Point defects in crystals that contain barium: outward shift of the neighbours, maximum shift of a host atom, density of states near the Fermi level and defect formation energy from calculation

We calculated the outward shift of the neighbours, maximum shift of a host atom, density of states near the Fermi level and defect formation energy of 10 point defects in crystals that contain barium using PBEsol as implemented in VASP. The table below collects the values.

```
crystal	crystal structure	defect	mean outward shift of neighbours (Å)	max. shift of a host atom (Å)	DOS within 0.4 eV of the Fermi level (states/eV per atom)	defect formation energy (eV)
Ba3HfNb2O9	P4/mmm	O vacancy (site 4 of 4), cell of 29 atoms	0.03	0.027	0.32	6.746
Ba2HfNbO6	P4/mmm	O vacancy (next to 1 Hf and 1 Nb), cell of 29 atoms	0.01	0.043	0.26	6.532
Ba2ZrNbO6	P4/mmm	O vacancy (next to 1 Nb and 1 Zr), cell of 29 atoms	0.01	0.055	0.27	6.508
Ba2TiNbO6	P4/mmm	O vacancy (next to 1 Nb and 1 Ti), cell of 29 atoms	0.05	0.065	0.31	6.264
Ba2NbFeO6	P4/mmm	O vacancy (next to 1 Fe and 1 Nb), cell of 29 atoms	0.00	0.162	0.24	3.989
Ba2CuO3	Immm	O vacancy (next to 2 Cu), cell of 29 atoms	0.00	0.147	0.14	2.234
Ba2LaTaCu2O8	P4/mmm	Cu vacancy, cell of 27 atoms	0.15	0.168	0.27	1.577
BaLaAl2Si2	P6/mmm	Si vacancy, cell of 35 atoms	0.12	0.135	0.55	0.521
Ba2N	R-3m	N vacancy, cell of 35 atoms	0.15	0.162	0.66	0.515
BaCaSb4	Pm	Ca-on-Sb antisite (site 1 of 4), cell of 24 atoms	0.02	0.295	0.34	-0.061
```

Crystals with a higher density of states near the Fermi level mostly had a larger outward shift of the neighbours as well. A counterexample came from the Ca-on-Sb antisite in BaCaSb4 and the Cu vacancy in Ba2LaTaCu2O8: with 0.34 states/eV per atom the density of states near the Fermi level of the Ca-on-Sb antisite in BaCaSb4 was higher than the 0.27 states/eV per atom of the Cu vacancy in Ba2LaTaCu2O8, but its outward shift of the neighbours of 0.02 Å was smaller than 0.15 Å. At one end of the range was the N vacancy in Ba2N, with a density of states near the Fermi level of 0.66 states/eV per atom. At the other was the O vacancy in Ba2CuO3, with 0.14 states/eV per atom. For the 7 crystals that contain oxygen, the average density of states near the Fermi level was 0.26 states/eV per atom. The remaining crystals averaged 0.52 states/eV per atom.

The energies given were for neutral defects, measured against the pure elements as the source and sink of atoms.